Computed formation energy, maximum zone-centre phonon frequency without LO shift, density and mean nearest-neighbour distance of crystals that contain rubidium

Each row is one of 11 crystals that contain rubidium. The columns give the formation energy, maximum zone-centre phonon frequency without LO shift, density and mean nearest-neighbour distance. These are calculated values, obtained with PET-OMat-S+D3(BJ) in UPET.

```json
[
  {"crystal": "RbTiCuN2", "structure": "P-4m2", "formation energy (eV/atom)": -0.5762, "max. phonon at Γ, no LO shift (cm⁻¹)": 536.54, "density (g/cm³)": 4.56, "mean nearest-neighbour distance (Å)": 2.194},
  {"crystal": "CsRbPb2Cl6", "structure": "P4/mmm", "formation energy (eV/atom)": -1.7493, "max. phonon at Γ, no LO shift (cm⁻¹)": 251.41, "density (g/cm³)": 3.88, "mean nearest-neighbour distance (Å)": 3.051},
  {"crystal": "RbCdP", "structure": "P4/nmm", "formation energy (eV/atom)": -0.3411, "max. phonon at Γ, no LO shift (cm⁻¹)": 250.58, "density (g/cm³)": 4.73, "mean nearest-neighbour distance (Å)": 2.960},
  {"crystal": "Rb2SnPbCl6", "structure": "P4/mmm", "formation energy (eV/atom)": -1.6882, "max. phonon at Γ, no LO shift (cm⁻¹)": 246.89, "density (g/cm³)": 3.37, "mean nearest-neighbour distance (Å)": 3.008},
  {"crystal": "CsRbIn2BrCl5", "structure": "Imm2", "formation energy (eV/atom)": -1.6662, "max. phonon at Γ, no LO shift (cm⁻¹)": 244.09, "density (g/cm³)": 3.45, "mean nearest-neighbour distance (Å)": 2.833},
  {"crystal": "Rb2CaSnIBr5", "structure": "Pmmm", "formation energy (eV/atom)": -1.7420, "max. phonon at Γ, no LO shift (cm⁻¹)": 219.40, "density (g/cm³)": 3.63, "mean nearest-neighbour distance (Å)": 3.107},
  {"crystal": "Rb2SrSnIBr5", "structure": "Pmmm", "formation energy (eV/atom)": -1.7366, "max. phonon at Γ, no LO shift (cm⁻¹)": 192.99, "density (g/cm³)": 3.57, "mean nearest-neighbour distance (Å)": 3.157},
  {"crystal": "RbKLa2Se4", "structure": "C2/m", "formation energy (eV/atom)": -1.8263, "max. phonon at Γ, no LO shift (cm⁻¹)": 166.34, "density (g/cm³)": 4.60, "mean nearest-neighbour distance (Å)": 3.098},
  {"crystal": "CsRbPb2Br6", "structure": "P4/mmm", "formation energy (eV/atom)": -1.5052, "max. phonon at Γ, no LO shift (cm⁻¹)": 160.17, "density (g/cm³)": 4.46, "mean nearest-neighbour distance (Å)": 3.195},
  {"crystal": "CsRbGe2I6", "structure": "P4/mmm", "formation energy (eV/atom)": -1.0880, "max. phonon at Γ, no LO shift (cm⁻¹)": 125.96, "density (g/cm³)": 4.55, "mean nearest-neighbour distance (Å)": 3.189},
  {"crystal": "CsRbSn2I6", "structure": "P4/mmm", "formation energy (eV/atom)": -1.1922, "max. phonon at Γ, no LO shift (cm⁻¹)": 118.06, "density (g/cm³)": 4.26, "mean nearest-neighbour distance (Å)": 3.345}
]
```

The table shows a trend. Where the maximum zone-centre phonon frequency without LO shift is higher, the mean nearest-neighbour distance is mostly smaller. CsRbPb2Cl6 is an exception. Its maximum zone-centre phonon frequency without LO shift is higher than that of CsRbIn2BrCl5 (251.41 cm⁻¹ against 244.09 cm⁻¹). Yet its mean nearest-neighbour distance is larger: 3.051 Å against 2.833 Å.